**Computed lattice parameter a and density across crystals of space group Fm-3m that contain tin**

This table collects 7 crystals of space group Fm-3m that contain tin. Their lattice parameter a and density were calculated with VASP at the LDA level. Unlike the other columns, the mean atomic mass is worked out from the formula alone.

| crystal | mean atomic mass (u) | a (Å) | density (g/cm³) |
|---|---|---|---|
| Li3Sn | 34.88 | 6.383 | 3.56 |
| Ti3Sn | 65.58 | 6.443 | 6.52 |
| ZnSn3 | 105.38 | 7.197 | 7.51 |
| GaSn3 | 106.46 | 7.197 | 7.59 |
| Sn3Bi | 141.28 | 7.535 | 8.77 |
| Cu3Sn | 77.34 | 5.990 | 9.56 |
| Tc3Sn | 102.43 | 6.225 | 11.28 |

On the whole, mean atomic mass and lattice parameter a rise together here: a higher mean atomic mass usually comes with a larger lattice parameter a. One exception is Cu3Sn. Its mean atomic mass is higher than that of Li3Sn (77.34 u against 34.88 u), yet its lattice parameter a is smaller (5.990 Å against 6.383 Å). A further case is Tc3Sn compared with Ti3Sn. Here Tc3Sn has the higher mean atomic mass, 102.43 u against 65.58 u, and still its lattice parameter a (6.225 Å) is smaller than that of Ti3Sn (6.443 Å). Of all entries, Cu3Sn has the smallest lattice parameter a and Sn3Bi the largest, at 5.990 Å and 7.535 Å respectively. As is usual for LDA, volumes are likely slightly too small and densities slightly too high.